# Films that contain aluminium: surface energy, density of states near the Fermi level and work function

The table below lists 8 films that contain aluminium with their surface energy, density of states near the Fermi level and work function. All values were calculated with PBE in SIESTA 5.4.2.

```
crystal           crystal structure    film  surface energy (J/m²)  DOS within 0.2 eV of the Fermi level (states/eV per atom)  work function (eV)
AlCoCu(100)                    I4mm   4.3 Å                  2.348                                                       1.35                 3.9
Al4Ni3(001)                    C2/m   4.6 Å                  1.435                                                       0.64                 4.2
TiAl4Cu(010)                   Amm2   5.9 Å                  1.589                                                       0.60                 4.0
Al3Rh(110)                   P4/mmm  10.1 Å                  1.564                                                       0.60                 4.3
Al2Ni3Cu3(11-20)               R-3m   8.1 Å                  1.885                                                       0.59                 4.6
AlCo(110)                 CsCl type  12.0 Å                  2.264                                                       0.55                 4.7
Al2NiCu(110)                 P4/mmm   6.2 Å                  1.464                                                       0.41                 4.5
AlCu(110)                    P4/mmm   6.2 Å                  1.329                                                       0.41                 4.3
```

On the whole, a higher density of states near the Fermi level goes with a smaller work function in this table. Expect some exceptions. Not every pair follows this. For Al2Ni3Cu3(11-20) the density of states near the Fermi level is 0.59 states/eV per atom and the work function is 4.6 eV. For AlCu(110) they are 0.41 states/eV per atom and 4.3 eV. So the higher density of states near the Fermi level here comes with the larger work function.